# Table of lattice thermal conductivity at 300 K and mean nearest-neighbour distance for crystals that contain magnesium

This table holds the lattice thermal conductivity at 300 K and mean nearest-neighbour distance that I calculated for 8 crystals that contain magnesium. The calculations were done with PET-MAD-S 1.6 in UPET.

```
crystal,structure,lattice thermal conductivity at 300 K (W/(m K)),mean nearest-neighbour distance (Å)
MgPbSe2,R-3m,1.5,2.86
MgCd3Se4,P-43m,5.9,2.61
MgZn2O3,P-3m1,8.2,2.12
MgZnO2,P4/mmm,17.7,2.12
MgF2,rutile,22.3,1.98
Mg2PN3,Cmc2_1,24.5,1.78
MgZnO2,Pmc2_1,32.5,1.97
MgO,zinc blende,111.4,1.98
```

I find the largest mean nearest-neighbour distance for MgPbSe2 (2.86 Å) and the smallest for Mg2PN3 (1.78 Å). Crystals with a higher lattice thermal conductivity at 300 K mostly have a smaller mean nearest-neighbour distance. MgO and Mg2PN3 are an exception. MgO has the higher lattice thermal conductivity at 300 K (111.4 W/(m K) against 24.5 W/(m K)). Yet its mean nearest-neighbour distance is larger, at 1.98 Å against 1.78 Å.